Calculations with r2SCAN+D3(BJ), run in the unnamed code, gave the densities of 14 crystals of space group Fd-3m, which are listed in the table. Unlike the other columns, the mean atomic mass did not come from the calculations. It followed directly from the formula.

```
crystal   density (g/cm³)  mean atomic mass (u)
LiAl                  1.8                    17
TiO2                  1.8                    27
SnS2                  4.4                    61
Sc2Zr2O7              4.9                    35
VAgO3                 5.8                    41
AgNbO3                5.9                    50
HfS2                  5.9                    81
PdSe2                 6.4                    88
AgPO3                 6.5                    37
Lu2Zr2O7              7.7                    59
TaAgO3                8.0                    67
La2Hf2O7              8.0                    68
Nd2Hf2O7              8.4                    69
Sm2Hf2O7              8.7                    70
```

A higher mean atomic mass tended to go with a higher density in this set. Against this tendency, SnS2 had a higher mean atomic mass than AgPO3 (61 u against 37 u) but a density that was lower (4.4 g/cm³ against 6.5 g/cm³).

We traced the lower density of SnS2 to its volume per atom of 23.1 Å³, against 9.6 Å³ for AgPO3. Its heavier atoms were not enough to offset this. Splitting the table gave a mean density of 7.8 g/cm³ for the 4 crystals that contain hafnium and of 5.3 g/cm³ for the rest.